## Log entry: lattice parameter a and formation energy of crystals of space group P6_3/mmc that contain carbon

Table of lattice parameter a and formation energy for 7 crystals of space group P6_3/mmc that contain carbon. The calculations were done in the unnamed code with PBE. For the mean atomic mass, the formula is all we need, so it isn't a result of the calculations.

| crystal | mean atomic mass (u) | a (Å) | formation energy (eV/atom) |
|---|---|---|---|
| ScGa3C3 | 41.45 | 3.3913 | 0.0641 |
| Nb2AlC | 56.20 | 3.1178 | -0.5820 |
| ScAl3C3 | 23.13 | 3.3611 | -0.4091 |
| ScIn3C3 | 60.78 | 3.6784 | 0.5328 |
| Hf2InC | 120.95 | 3.3265 | -0.7349 |
| ScTl3C3 | 99.16 | 3.7565 | 1.0436 |
| Ta3C2 | 113.37 | 3.1534 | -0.3846 |

On the whole, crystals with a larger lattice parameter a also have a higher formation energy, though not every pair follows this. Not every pair follows it. For ScAl3C3 the lattice parameter a is 3.3611 Å and for Ta3C2 it is 3.1534 Å, but the formation energy of ScAl3C3 (-0.4091 eV/atom) is lower than that of Ta3C2 (-0.3846 eV/atom).